**Results for crystals that contain lanthanum: volume per atom and formation energy**

Calculations with PBE+U in VASP yield the volume per atom and formation energy of 15 crystals that contain lanthanum, which the table collects.

```
crystal,structure,volume per atom (Å³),formation energy (eV/atom)
LaNbMn2O6,Pc,12.84,-2.862
La3Ni5SiO14,P3,12.54,-2.177
La2Zn2CrO7,P-42_1m,14.63,-2.709
LaEu2Zn4Pd4,Immm,20.90,-0.612
Ba4La2Ni6O13,Fmmm,15.19,-2.234
Ca2LaVO6,P2_1/c,13.46,-3.132
KLaNiO3,C2/m,15.87,-2.273
LaCr3CdO7,Cmm2,14.20,-2.172
NaLa4NiO8,Cmmm,13.87,-3.071
LaY3Mn4O12,P-42m,11.73,-2.916
LaVNi2O7,Pmmn,13.36,-1.935
Sr4LaMn5O13,Pm,13.11,-2.669
Sr2LaCo3O7,P2,13.62,-2.335
La4CoCuO8,Cmmm,14.68,-3.074
LaV3O9,P2_1/m,13.94,-2.699
```

Between volume per atom and formation energy, the values in the table reveal no clear connection. Similar volumes per atom, 13.46 Å³ and 13.36 Å³, go with clearly different formation energies in Ca2LaVO6 and LaVNi2O7: -3.132 eV/atom and -1.935 eV/atom.

No crystal here exceeds LaEu2Zn4Pd4 in volume per atom, and none falls below LaY3Mn4O12. Averaged over the 3 crystals that contain manganese, the volume per atom is 12.56 Å³. Over the remaining crystals it is 14.69 Å³.